Interlayer binding energy, layer spacing and mean nearest-neighbour distance for a set of sheets that contain sulfur

For 10 sheets that contain sulfur, the table shows the interlayer binding energy, layer spacing and mean nearest-neighbour distance. These were obtained from MACE-MPA-0+D3(BJ) calculations in MACE.

\begin{tabular}{lrrrr}
\hline
crystal & form & binding energy of the two layers (J/m²) & layer spacing (Å) & mean nearest-neighbour distance (Å) \\
\hline
GaInSeS & parallel, Se over S & 0.196 & 8.6247 & 2.5246 \\
SiSnCS & turned 180°, Sn over Sn & 0.241 & 7.4044 & 2.0004 \\
MoTeS & turned 180°, S over Te & 0.294 & 7.0395 & 2.5231 \\
InS & parallel, S over In & 0.312 & 8.2744 & 2.5349 \\
WS2 & turned 180°, S over S & 0.333 & 6.6434 & 2.4086 \\
GaInS2 & turned 180°, S over a hollow & 0.339 & 7.8820 & 2.4518 \\
SnS2 & turned 180°, S over Sn & 0.391 & 5.6409 & 2.5781 \\
ZrS2 & parallel, S over a deeper S & 0.428 & 5.7492 & 2.5623 \\
WSeS & parallel, S over a hollow & 0.526 & 6.4824 & 2.4533 \\
MoS2 & turned 180°, S over a hollow & 0.573 & 6.1460 & 2.4122 \\
\hline
\end{tabular}

Of all crystals in the table, SnS2 has the largest mean nearest-neighbour distance, at 2.5781 Å. The smallest mean nearest-neighbour distance belongs to SiSnCS, at 2.0004 Å. Knowing the mean nearest-neighbour distance of a crystal here says little about its layer spacing.